The table lists the maximum zone-centre phonon frequency without LO shift, density of states near the Fermi level, lattice parameter c and density of 11 crystals of the WC type, all calculated with optB88-vdW in CP2K 2026.2.

| crystal | max. phonon at Γ, no LO shift (cm⁻¹) | DOS within 0.2 eV of the Fermi level (states/eV per atom) | c (Å) | density (g/cm³) |
|---|---|---|---|---|
| NbP | 351.8 | 0.31 | 3.352 | 6.31 |
| AlCu | 283.8 | 0.25 | 4.062 | 5.38 |
| NbAs | 251.3 | 0.24 | 3.505 | 7.71 |
| TiS | 366.6 | 0.23 | 3.229 | 4.41 |
| HfS | 306.2 | 0.07 | 3.456 | 10.12 |
| MoN | 472.6 | 0.58 | 2.867 | 8.84 |
| NbN | 507.9 | 0.12 | 2.898 | 8.00 |
| TaAs | 240.5 | 0.15 | 3.489 | 11.94 |
| NbC | 474.8 | 0.83 | 2.891 | 7.38 |
| TaN | 527.1 | 0.03 | 2.892 | 14.92 |
| ZrS | 315.2 | 0.13 | 3.488 | 5.65 |

The maximum zone-centre phonon frequency without LO shift ranges from 240.5 cm⁻¹ for TaAs up to 527.1 cm⁻¹ for TaN. Crystals with a higher maximum zone-centre phonon frequency without LO shift tend to have a smaller lattice parameter c.

One exception is AlCu, which has a higher maximum zone-centre phonon frequency without LO shift than TaAs (283.8 cm⁻¹ against 240.5 cm⁻¹) but a larger lattice parameter c (4.062 Å against 3.489 Å). Another counterexample follows from comparing NbN with MoN. Although the maximum zone-centre phonon frequency without LO shift of NbN is higher (507.9 cm⁻¹ against 472.6 cm⁻¹), the lattice parameter c of NbN is larger, with 2.898 Å compared with 2.867 Å for MoN. If we separate the 3 crystals that contain nitrogen from the rest, their mean maximum zone-centre phonon frequency without LO shift is 502.5 cm⁻¹, compared with 323.8 cm⁻¹ for the rest.